### Defect formation energy and density of states near the Fermi level across nitrogen vacancies in crystals that contain nitrogen

The table below lists defect formation energy and density of states near the Fermi level for 10 nitrogen vacancies in crystals that contain nitrogen. These are calculated values, obtained with PBE using VASP.

```
crystal    crystal structure                                               defect  defect formation energy (eV)  DOS within 0.4 eV of the Fermi level (states/eV per atom)
Zr6HfC2N5                 Cm            N vacancy (site 5 of 5), cell of 27 atoms                           3.1                                                      0.285
Nb4CN3                    Cm            N vacancy (site 3 of 3), cell of 23 atoms                           3.7                                                      0.354
Zr2AlN              P6_3/mmc                          N vacancy, cell of 31 atoms                           4.4                                                      0.507
ScTiN2                  Pmmn  N vacancy (next to 4 Sc and 2 Ti), cell of 31 atoms                           3.2                                                      0.318
Nb2N                   P-31m            N vacancy (site 2 of 2), cell of 26 atoms                           3.8                                                      0.517
ZrHfCN                   R3m                          N vacancy, cell of 27 atoms                           2.9                                                      0.238
ZrHf2CN2                Imm2            N vacancy (site 2 of 2), cell of 29 atoms                           3.3                                                      0.267
ZrHfN2                  C2/m  N vacancy (next to 2 Hf and 4 Zr), cell of 31 atoms                           3.1                                                      0.337
AlGaAsN                 P3m1            N vacancy (1-fold site), cell of 31 atoms                           2.3                                                      0.148
NbV2N3                 P-6m2   N vacancy (next to 3 Nb and 3 V), cell of 23 atoms                           3.8                                                      0.380
```

The density of states near the Fermi level is highest for the N vacancy in Nb2N, with 0.517 states/eV per atom, and lowest for the N vacancy in AlGaAsN, with 0.148 states/eV per atom. If you compare defect formation energies and densities of states near the Fermi level, the crystals with the higher defect formation energies mostly also have the higher densities of states near the Fermi level. An example that does not fit is the N vacancy in ZrHf2CN2 against the N vacancy in ZrHfN2: 3.3 eV against 3.1 eV in defect formation energy, but 0.267 states/eV per atom against 0.337 states/eV per atom in density of states near the Fermi level, so the density of states near the Fermi level of the N vacancy in ZrHf2CN2 is lower. The energies given are for neutral defects, taking the pure elements as the source and sink of atoms.